## Crystals that contain arsenic: band gap and effective electron mass

For 6 crystals that contain arsenic, the band gap and effective electron mass were calculated with PBEsol+D3. The calculations were run in GPAW 26.7.0, and the results are collected in the table below. The geometries used here come from an earlier relaxation with r2SCAN. The column of mean atomic masses is derived from the formula, not from the calculations. PBEsol+D3 usually gives band gaps that are smaller than those measured.

```
crystal         structure  band gap (eV)  mean atomic mass (u)  electron mass (mₑ)
ZnBeSn2As4            I-4           0.36                  76.4               0.032
Al3BAsP3             Pmm2           0.78                  32.4               0.374
Al3GaSbAs2P            Pm           0.44                  56.7               0.103
Al2GaCd3As3Se3         Cm           0.73                  76.9               0.062
AlGa2As3               Cm           0.77                  65.2               0.053
Ga5As3P2             Imm2           0.92                  63.5               0.059
```

- The effective electron mass ranges from 0.032 mₑ for ZnBeSn2As4 to 0.374 mₑ for Al3BAsP3.
- Where the mean atomic mass is higher, the effective electron mass is mostly smaller.
- The tendency does not hold for Al2GaCd3As3Se3 and AlGa2As3: Al2GaCd3As3Se3 has the higher mean atomic mass, 76.9 u against 65.2 u, but a larger effective electron mass, 0.062 mₑ against 0.053 mₑ.
- Among the 3 entries that contain phosphorus, the mean effective electron mass is 0.179 mₑ. Among the other entries, it is 0.049 mₑ.